## Computed band gaps for a set of crystals that contain oxygen

What follows is a table of band gaps for 10 crystals that contain oxygen, computed with VASP 6.6.1 at the MS2 level. The calculations start from crystal structures that had previously been relaxed with PBEsol. Unlike the other columns, the mean atomic mass is not calculated in these runs. It is derived from the formula alone.

```
crystal           structure  mean atomic mass (u)  band gap (eV)
BaFeO3     cubic perovskite                 48.23            0.0
InAuO                  Cmme                109.26            0.0
TiTaO4                 Cmmm                 48.80            0.0
ZnO                wurtzite                 40.69            0.7
ZrTiSn2O6              I4mm                 47.25            1.4
ZrGeO4                 Cmmm                 37.98            1.7
Ba2ZrTiO6              P4mm                 50.97            2.7
GeO2                 P3_221                 34.88            3.5
Sc2GaInO6                R3                 37.04            3.6
SiO2               P4_12_12                 20.03            6.0
```

Across the table, crystals with a larger band gap tend to have a lower mean atomic mass, although the trend is not strict. An example that runs the other way is Ba2ZrTiO6, whose band gap of 2.7 eV is larger than the 0.7 eV of ZnO, while its mean atomic mass, 50.97 u, is higher than the 40.69 u found for ZnO.